A table of c-axis phonon-limited electron mobility at 300 K and effective electron mass for crystals of three elements

I ran r2SCAN calculations in VASP 6.6.1 for 7 crystals of three elements, and the table below gives the c-axis phonon-limited electron mobility at 300 K and effective electron mass that came out of them. The mobility also draws on other calculations: HSE06 bands from VASP, and GGA electron–phonon couplings from Quantum ESPRESSO.

| crystal | structure | c-axis phonon-limited electron mobility at 300 K (cm²/(V s)) | electron mass (mₑ) |
|---|---|---|---|
| MgZnSe2 | R3m | 434.6 | 0.158 |
| Al2CO | I-42d | 363.7 | 0.375 |
| GaAuS2 | R-3m | 327.7 | 0.265 |
| MgZnS2 | R3m | 290.1 | 0.222 |
| HfSnO3 | R3m | 101.0 | 0.394 |
| HfSnS4 | I-4 | 51.8 | 0.611 |
| Sr2SeS | P4/mmm | 45.5 | 0.402 |

The effective electron mass tends to move opposite to the c-axis phonon-limited electron mobility at 300 K, in the sense that crystals whose c-axis phonon-limited electron mobility at 300 K is higher mostly have a smaller effective electron mass. Al2CO and MgZnS2 go against the trend. With a c-axis phonon-limited electron mobility at 300 K of 363.7 cm²/(V s), Al2CO lies above MgZnS2 at 290.1 cm²/(V s), while its effective electron mass is larger, at 0.375 mₑ against 0.222 mₑ. No crystal in the table has a c-axis phonon-limited electron mobility at 300 K above that of MgZnSe2, which is 434.6 cm²/(V s), or below that of Sr2SeS, which is 45.5 cm²/(V s).